# Screening films with (100) faces by surface energy and maximum atomic spin moment

The table below lists the surface energy and maximum atomic spin moment of 17 films with (100) faces, calculated with PBE in Quantum ESPRESSO.

```
crystal        crystal structure    film  surface energy (J/m²)  max. spin moment of an atom (μB)
MnMo(100)                   Cmmm  10.9 Å                  2.408                              3.51
Co3NiCu2(100)               C2/m   4.1 Å                  1.738                              1.88
AlFeF5(100)                 Immm   5.4 Å                  0.653                              3.32
MgNiF4(100)                 Cmmm   6.6 Å                  0.512                              1.63
TiVO4(100)                  Cmmm   6.5 Å                  0.155                              0.72
YFe2B2(100)               I4/mmm   7.2 Å                  2.397                              1.46
CrGeTe2(100)                Pnnm   6.8 Å                  0.302                              3.55
TiFeSb4(100)                I422  13.3 Å                  0.556                              2.52
FeNi(100)                   C2/m   4.1 Å                  2.025                              2.79
FeNi3(100)                I4/mmm   7.1 Å                  2.315                              3.04
Mn2Al5(100)               P4/mbm   8.8 Å                  1.537                              2.90
MnCoB2(100)               Pmn2_1   4.5 Å                  3.002                              2.56
TiAu3(100)                I4/mmm   4.3 Å                  1.056                              0.43
MnP(100)                    Pnma   5.2 Å                  2.350                              2.53
MnPBr(100)                Pca2_1   8.8 Å                 -0.321                              3.54
MnCoAs2(100)              Pmn2_1   6.9 Å                  1.088                              3.16
CaCo2As2(100)             I4/mmm   8.0 Å                  1.021                              0.00
```

- The largest maximum atomic spin moment in the table, 3.55 μB, is found for CrGeTe2(100). At the other end, CaCo2As2(100) has the smallest maximum atomic spin moment, 0.00 μB.
- Knowing the maximum atomic spin moment of a crystal in this set tells us little about its surface energy.
- With almost equal maximum atomic spin moment, 3.51 μB for MnMo(100) and 3.54 μB for MnPBr(100), the two crystals still differ clearly in surface energy: 2.408 J/m² and -0.321 J/m².
- The 3 crystals that contain titanium have a mean maximum atomic spin moment of 1.22 μB, compared with 2.56 μB for the rest.